Crystals of four elements: shear modulus, mean nearest-neighbour distance and longitudinal speed of sound

Below are shear modulus, mean nearest-neighbour distance and longitudinal speed of sound for 9 crystals of four elements, as obtained from calculations with LDA in CP2K.

```
crystal,shear modulus (GPa),mean nearest-neighbour distance (Å),longitudinal speed of sound (km/s)
Sb4Te4SeS (P2/m),24.94,2.938,3.419
HgSnTeSe (Pm),15.85,2.843,2.870
Ca6BiSbN2 (Fm-3m),54.90,2.590,5.462
In2CuBiSe2 (I-4m2),17.37,2.565,3.432
Al2GaSb2As (Imm2),35.61,2.510,4.812
AlInBSb3 (Cc),36.30,2.418,4.467
GaCd2AgS4 (I-42m),20.41,2.360,4.458
ZnIn4CdO8 (F-43m),51.13,2.112,5.673
ScAlIn2O6 (P-6m2),75.71,1.985,7.164
```

ScAlIn2O6 has the highest shear modulus, at 75.71 GPa. HgSnTeSe has the lowest, at 15.85 GPa. The data show a tendency for longitudinal speed of sound to increase with shear modulus: entries with a higher shear modulus mostly have a higher longitudinal speed of sound. Compared with In2CuBiSe2, Sb4Te4SeS has a higher shear modulus (24.94 GPa against 17.37 GPa) but a lower longitudinal speed of sound (3.419 km/s against 3.432 km/s), contrary to the tendency. Of the crystals listed, 3 contain selenium. Their mean shear modulus is 19.39 GPa, against 45.68 GPa for the others.